**Log entry: maximum atomic spin moment and density of states near the Fermi level of crystals of three elements**

The table holds 15 crystals of three elements with their maximum atomic spin moment and density of states near the Fermi level, all calculated with r2SCAN using VASP. The structures are not relaxed at this level. I took them from a PBE relaxation done beforehand.

```
crystal	structure	max. spin moment of an atom (μB)	DOS within 0.2 eV of the Fermi level (states/eV per atom)
Ba2CuS3	P-6	0.36	0.48
TiCuBi	P6_3/mmc	0.98	0.57
AlCo6W	P-6m2	1.31	0.69
Co2NCl	P3m1	2.06	0.66
VHI	P6_3/mmc	2.61	0.80
Fe3Ni3Pt	R3m	3.04	0.85
Fe5Co4Ni	P4/mmm	3.06	0.62
FeNi2Ir	Pmm2	3.24	0.68
Fe4PdPt3	Cmmm	3.25	0.63
Fe2NiIr	P4/mmm	3.37	0.85
FeNi2O3	P-3m1	3.75	0.49
MnNiAs	half-Heusler	3.89	0.30
MnFePt2	I-4m2	3.95	0.44
CaMnBi2	P4/nmm	4.15	0.52
SmB5P	P4mm	5.41	0.72
```

The maximum atomic spin moment hardly separates Fe3Ni3Pt from Fe5Co4Ni (3.04 μB against 3.06 μB), while the density of states near the Fermi level does: 0.85 states/eV per atom against 0.62 states/eV per atom. I checked whether the density of states near the Fermi level tracks the maximum atomic spin moment, and in this set it does not in any clear way. Averaged over the 3 crystals that contain manganese, the density of states near the Fermi level is 0.42 states/eV per atom. For the rest it is 0.67 states/eV per atom.